Each row gives one of 20 crystals of space group I4mm. The columns hold the elastic constant C44 and Debye temperature, as calculated with PBEsol in VASP.

| crystal | C44 (GPa) | elastic Debye temperature (K) |
|---|---|---|
| ZrIrSi3 | 31 | 288.7 |
| Zr2NbCN2 | 135 | 696.4 |
| HfTi2N2O | 87 | 603.5 |
| YNbPd | 49 | 261.4 |
| TiAlCo | 99 | 515.2 |
| AlFeMo | 160 | 544.6 |
| YVAl6 | 78 | 576.1 |
| TiWGe | 100 | 409.1 |
| Hf2NbCN2 | 139 | 570.2 |
| CoNiPt | 147 | 410.1 |
| AlCoCu | 132 | 492.4 |
| ZrTiVN3 | 119 | 760.3 |
| HfTi2C2N | 188 | 741.2 |
| Ti2NbCN2 | 162 | 858.4 |
| BaLaAlO4 | 63 | 463.9 |
| YScInN3 | 117 | 592.6 |
| Nb2V2Si4As3P | 86 | 569.0 |
| YZnPt | 30 | 214.0 |
| HfTiAg | 77 | 287.9 |
| CaIrSi3 | 53 | 356.6 |

HfTi2C2N has the highest elastic constant C44 in the table, at 188 GPa. YZnPt has the lowest, at 30 GPa. The elastic constant C44 and the Debye temperature tend to rise together. Some crystals do not follow this. Compare CoNiPt with HfTi2N2O. The elastic constant C44 of CoNiPt is higher, at 147 GPa versus 87 GPa. Its Debye temperature, at 410.1 K versus 603.5 K, is lower all the same. A similar elastic constant C44 does not mean a similar Debye temperature. YVAl6 has 78 GPa and 576.1 K, while HfTiAg has 77 GPa and 287.9 K. Ti2NbCN2 162 GPa, Zr2NbCN2 135 GPa, Hf2NbCN2 139 GPa: one element is replaced by the one below it in the same group. The elastic constant C44 follows no single direction.